For 12 gallium vacancies in crystals that contain nitrogen the maximum shift of a host atom and outward shift of the neighbours were computed with SevenNet-0, using SevenNet, and the results are listed below.

| crystal | crystal structure | defect | max. shift of a host atom (Å) | mean outward shift of neighbours (Å) |
|---|---|---|---|---|
| Al3Ga2InN6 | P3m1 | Ga vacancy (site 1 of 2), cell of 35 atoms | 0.30 | 0.22 |
| ScGaN2 | P-4m2 | Ga vacancy, cell of 31 atoms | 0.39 | 0.39 |
| Al2GaInN4 | Cm | Ga vacancy (site 1 of 2), cell of 31 atoms | 0.26 | 0.15 |
| AlGa2PN2 | P3m1 | Ga vacancy (site 2 of 4), cell of 35 atoms | 0.22 | 0.19 |
| GaN | wurtzite | Ga vacancy, cell of 35 atoms | 0.21 | 0.15 |
| Ga2InN3 | P6_3mc | Ga vacancy (site 1 of 2), cell of 35 atoms | 0.43 | 0.37 |
| GaInN2 | P3m1 | Ga vacancy (site 2 of 2), +2.4% biaxial strain in the (0001) plane, cell of 31 atoms | 0.43 | 0.35 |
| GaAlN2 | P3m1 | Ga vacancy (site 1 of 2), cell of 31 atoms | 0.36 | 0.29 |
| ScAl2Ga3N6 | Cm | Ga vacancy (site 3 of 3), cell of 35 atoms | 0.29 | 0.19 |
| GaIn3N4 | P-43m | Ga vacancy, cell of 31 atoms | 0.35 | 0.35 |
| ScGa2N3 | P6_3mc | Ga vacancy (site 1 of 2), cell of 47 atoms | 0.29 | 0.29 |
| Al2Ga3N5 | Cm | Ga vacancy (site 1 of 3), cell of 29 atoms | 0.13 | 0.11 |

The Ga vacancy in ScGaN2 has the largest outward shift of the neighbours, at 0.39 Å, while the Ga vacancy in Al2Ga3N5 has the smallest, at 0.11 Å. In most cases, a crystal whose maximum shift of a host atom is larger also has an outward shift of the neighbours that is larger. The Ga vacancy in Al3Ga2InN6 goes against this. Its maximum shift of a host atom is larger than that of the Ga vacancy in ScGa2N3 (0.30 Å against 0.29 Å), yet its outward shift of the neighbours is smaller (0.22 Å against 0.29 Å). If you take only the 6 crystals that contain aluminium, their mean outward shift of the neighbours is 0.19 Å. For the others it is 0.32 Å.